Fermi velocity and density of states near the Fermi level of crystals of space group P4/mmm

Below are the Fermi velocity and density of states near the Fermi level of 17 crystals of space group P4/mmm. They were calculated with LDA. The program was FLEUR MaX-R8.1. The crystal structures had been relaxed beforehand with a different method, PBE. The mean atomic mass is fixed by the composition. It was not calculated.

```
crystal   mean atomic mass (u)  mean Fermi velocity (×10⁵ m/s)  DOS within 0.2 eV of the Fermi level (states/eV per atom)
Mn2CoPd                   68.8                           2.981                                                      0.660
MnNi                      56.8                           3.136                                                      0.839
AlCu2Ru                   63.8                           3.203                                                      0.685
TaAlCo2                   81.4                           3.629                                                      0.749
AlCu2Ir                   86.6                           4.216                                                      0.554
MnPt                     125.0                           4.286                                                      0.635
MnAl                      41.0                           4.398                                                      0.599
CsRb                     109.2                           4.520                                                      0.996
MnPd                      80.7                           4.807                                                      0.527
TiMoN2                    43.0                           5.308                                                      0.595
GaCuTeSe                  85.0                           7.103                                                      0.453
Ga2Pt                    111.5                           7.494                                                      0.410
HfTaC2                    95.9                           7.691                                                      0.278
AlSnAsSe                  74.9                           9.409                                                      0.262
PbBi                     208.1                          10.937                                                      0.530
Ga2Cu                     67.7                          10.963                                                      0.276
AlIn                      70.9                          14.489                                                      0.430
```

Crystals with a higher Fermi velocity mostly have a lower density of states near the Fermi level. CsRb and Mn2CoPd form an exception. CsRb has the higher Fermi velocity of the two, with 4.520 ×10⁵ m/s against 2.981 ×10⁵ m/s. Its density of states near the Fermi level, however, is higher, with 0.996 states/eV per atom against 0.660 states/eV per atom. The comparison of PbBi with Ga2Pt also runs against the tendency. The Fermi velocity is 10.937 ×10⁵ m/s for PbBi and 7.494 ×10⁵ m/s for Ga2Pt, so it is higher for PbBi. The density of states near the Fermi level is 0.530 states/eV per atom for PbBi and 0.410 states/eV per atom for Ga2Pt, so it is higher for PbBi.